Films with (11-20) faces that contain palladium: maximum atomic spin moment and work function

Calculations with PBE in Quantum ESPRESSO 7.5 give the maximum atomic spin moment and work function of the 6 films with (11-20) faces that contain palladium listed here.

| crystal | crystal structure | film | max. spin moment of an atom (μB) | work function (eV) |
|---|---|---|---|---|
| Ni2Pd(11-20) | – | 8 Å, Pd at the surface | 0.8 | 4.85 |
| NiPd(11-20) | WC type | 8.1 Å | 1.0 | 4.68 |
| CoPd(11-20) | R-3m | 5.4 Å | 2.1 | 4.52 |
| CoNiPd(11-20) | P3m1 | 5.3 Å | 2.1 | 4.50 |
| Co2Pd(11-20) | CdI2 type | 5.3 Å | 2.0 | 4.44 |
| FePd(11-20) | WC type | 5.4 Å | 3.0 | 4.36 |

The maximum atomic spin moment ranges from 0.8 μB for Ni2Pd(11-20) to 3.0 μB for FePd(11-20). There is a tendency for the maximum atomic spin moment to be smaller where the work function is larger. The trend does not hold everywhere. Compared with Co2Pd(11-20), CoPd(11-20) has a larger work function (4.52 eV against 4.44 eV), but its maximum atomic spin moment is larger (2.1 μB against 2.0 μB). Grouping the table shows a mean maximum atomic spin moment of 1.3 μB among the 3 crystals that contain nickel and of 2.4 μB among the remainder.